13 crystals of four elements were calculated with PBEsol+U in VASP 6.6.1. The table gives their minimum direct gaps. All geometries come from a prior relaxation with PBE. Unlike the other columns, mean atomic mass follows directly from the formula.

| crystal | minimum direct gap (eV) | mean atomic mass (u) |
|---|---|---|
| Sc2AlGaO6 (R3) | 4.454 | 28 |
| ZrHfSi2O8 (I-4) | 4.397 | 38 |
| YScTa2O8 (C2) | 3.873 | 52 |
| Sr2TiSnO6 (P4/mmm) | 2.682 | 44 |
| NaLaTi2O6 (Cmmm) | 2.498 | 35 |
| Ba2HfTiO6 (P4/mmm) | 2.276 | 60 |
| AlFe2BiO6 (R3) | 1.861 | 44 |
| TiSnPb2O6 (Pmm2) | 1.850 | 68 |
| InGaZnO4 (R3m) | 1.578 | 45 |
| Cd2GeSnO6 (R3) | 1.137 | 51 |
| ZrHfTi2S8 (Pm) | 0.792 | 52 |
| TiTa2SnO8 (I-42m) | 0.702 | 55 |
| Zn3Cd2Te3Se2 (R3m) | 0.172 | 96 |

- Where the mean atomic mass is higher, the minimum direct gap is usually smaller.
- The trend breaks for YScTa2O8 and AlFe2BiO6. Although the mean atomic mass of YScTa2O8 is higher, at 52 u against 44 u, its minimum direct gap of 3.873 eV is larger than the 1.861 eV of AlFe2BiO6.
- Ba2HfTiO6 is another exception. Its mean atomic mass is higher than that of Cd2GeSnO6 (60 u against 51 u), yet its minimum direct gap is larger than that of Cd2GeSnO6 (2.276 eV against 1.137 eV).
- The minimum direct gap is largest for Sc2AlGaO6 at 4.454 eV and smallest for Zn3Cd2Te3Se2 at 0.172 eV.
- With mean atomic masses of 52 u and 51 u, YScTa2O8 and Cd2GeSnO6 are almost equal in mean atomic mass, while their minimum direct gaps of 3.873 eV and 1.137 eV differ clearly.

The calculations leave open whether all of these crystals can be made. A few exist only on paper.